We ran PBE calculations in VASP 6.6.1 for 14 crystals of space group Fm-3m and report their Debye temperature, minimum optical phonon frequency, elastic constant C12 and refractive index in the following table.

\begin{tabular}{lrrrr}
\hline
crystal & elastic Debye temperature (K) & min. optical phonon at Γ (cm⁻¹) & C12 (GPa) & long-wavelength refractive index \\
\hline
Cs2SiF6 & 158 & 58.97 & 12.1 & 1.402 \\
Cs2GeF6 & 148 & 55.47 & 11.2 & 1.420 \\
Cs2NiF6 & 159 & 58.92 & 11.6 & 1.508 \\
K2NiF6 & 244 & 58.63 & 13.4 & 1.523 \\
Ag2SiF6 & 167 & -93.32 & 28.8 & 1.592 \\
K2HfCl6 & 151 & -42.03 & 8.5 & 1.666 \\
Cs2AgAsCl6 & 171 & 44.51 & 20.4 & 2.170 \\
Sr2HfPbO6 & 418 & -179.30 & 73.9 & 2.184 \\
Ba2LuNbO6 & 471 & -65.83 & 74.4 & 2.188 \\
Sr2TiSnO6 & 572 & -130.11 & 89.8 & 2.224 \\
Na2TaNbO6 & 630 & -128.73 & 71.9 & 2.380 \\
NaLaTi2O6 & 655 & -176.21 & 105.8 & 2.568 \\
KLaTi2O6 & 654 & -157.76 & 104.8 & 2.595 \\
HfTiPb2O6 & 385 & -122.12 & 105.8 & 2.714 \\
\hline
\end{tabular}

At the top of the range in minimum optical phonon frequency sits Cs2SiF6 with 58.97 cm⁻¹, and at the bottom Sr2HfPbO6 with −179.30 cm⁻¹. As a rule, the minimum optical phonon frequency tends to be lower where the refractive index is higher. Compare HfTiPb2O6 and Sr2HfPbO6: HfTiPb2O6 has a higher refractive index, 2.714 against 2.184, and still its minimum optical phonon frequency of −122.12 cm⁻¹ is higher than the −179.30 cm⁻¹ of Sr2HfPbO6. With 2.170 and 2.184, Cs2AgAsCl6 and Sr2HfPbO6 are nearly equal in refractive index, yet the minimum optical phonon frequency is 44.51 cm⁻¹ for Cs2AgAsCl6 and −179.30 cm⁻¹ for Sr2HfPbO6.

In the phonon table, negative frequencies are how the code reports imaginary frequencies. An imaginary frequency means the structure is not stable in this form. Keep in mind that a calculation like this cannot tell whether each of these crystals can be made, and some are known only on paper.